For 8 crystals of three elements, the Poisson's ratio and mean nearest-neighbour distance given here were obtained from r2SCAN+D3(BJ) calculations carried out with GPAW.

| crystal | Poisson's ratio | mean nearest-neighbour distance (Å) |
|---|---|---|
| Zn2AgAu (Heusler) | 0.3973 | 2.71 |
| Zn4TeSe3 (Amm2) | 0.3003 | 2.46 |
| GaIn3Sb4 (Amm2) | 0.2844 | 2.73 |
| In2SeS (Cm) | 0.2517 | 2.59 |
| Al2SeS (Cm) | 0.2475 | 2.36 |
| Ga2SeS (Cm) | 0.2443 | 2.37 |
| LiPSe2 (Cc) | 0.2256 | 2.37 |
| Na2HF (P4/mmm) | 0.2017 | 2.32 |

Of all the crystals in the table, Zn2AgAu shows the highest Poisson's ratio (0.3973) and Na2HF the lowest (0.2017). In general, a larger mean nearest-neighbour distance goes along with a higher Poisson's ratio in this set. The tendency does not hold for every pair. LiPSe2 has the larger mean nearest-neighbour distance (2.37 Å against 2.36 Å for Al2SeS), yet its Poisson's ratio of 0.2256 is lower than that of Al2SeS, at 0.2475.